The 17 crystals of space group I-42m in the table below were treated with WC in GPAW, and their calculated band gaps are listed. Structural relaxation had been performed separately, using PBE, before the properties were calculated. Mean atomic masses were computed from the chemical formulae and do not depend on the calculations.

```json
[
  {"crystal": "Rb3NbO8", "band gap (eV)": 2.78, "mean atomic mass (u)": 40},
  {"crystal": "TiTl2CdTe4", "band gap (eV)": 0.93, "mean atomic mass (u)": 135},
  {"crystal": "LuScAl2O6", "band gap (eV)": 3.02, "mean atomic mass (u)": 37},
  {"crystal": "Mg4TeSe2S", "band gap (eV)": 2.25, "mean atomic mass (u)": 52},
  {"crystal": "HfTi3O8", "band gap (eV)": 2.49, "mean atomic mass (u)": 38},
  {"crystal": "Tl2CdGeTe4", "band gap (eV)": 0.30, "mean atomic mass (u)": 138},
  {"crystal": "LaYAl2O6", "band gap (eV)": 3.60, "mean atomic mass (u)": 38},
  {"crystal": "TlAg2AsO4", "band gap (eV)": 1.47, "mean atomic mass (u)": 70},
  {"crystal": "SrSn2PbO6", "band gap (eV)": 1.31, "mean atomic mass (u)": 63},
  {"crystal": "In2TlSbS4", "band gap (eV)": 0.61, "mean atomic mass (u)": 86},
  {"crystal": "Tl2CdSnTe4", "band gap (eV)": 0.33, "mean atomic mass (u)": 144},
  {"crystal": "InTl2SbS4", "band gap (eV)": 0.82, "mean atomic mass (u)": 97},
  {"crystal": "Zn4TeSe2S", "band gap (eV)": 1.06, "mean atomic mass (u)": 72},
  {"crystal": "Hf3TiO8", "band gap (eV)": 3.34, "mean atomic mass (u)": 59},
  {"crystal": "LaLuAl2O6", "band gap (eV)": 3.82, "mean atomic mass (u)": 46},
  {"crystal": "SrHf2PbO6", "band gap (eV)": 3.32, "mean atomic mass (u)": 75},
  {"crystal": "LuYAl2O6", "band gap (eV)": 3.77, "mean atomic mass (u)": 41}
]
```

LaLuAl2O6 shows the largest band gap (3.82 eV) and Tl2CdGeTe4 the smallest (0.30 eV). Broadly speaking, the mean atomic mass and the band gap move in opposite directions: where the former is higher, the latter is usually smaller. The comparison of LaLuAl2O6 with LuScAl2O6 runs counter to this trend. Although LaLuAl2O6 has the higher mean atomic mass of the two (46 u against 37 u), its band gap is larger (3.82 eV against 3.02 eV). Separating the table into the 6 crystals that contain thallium and the others gives mean band gaps of 0.74 eV and 2.80 eV respectively.

Calculations with WC usually give band gaps smaller than the measured ones, and the values here should be read with this in mind.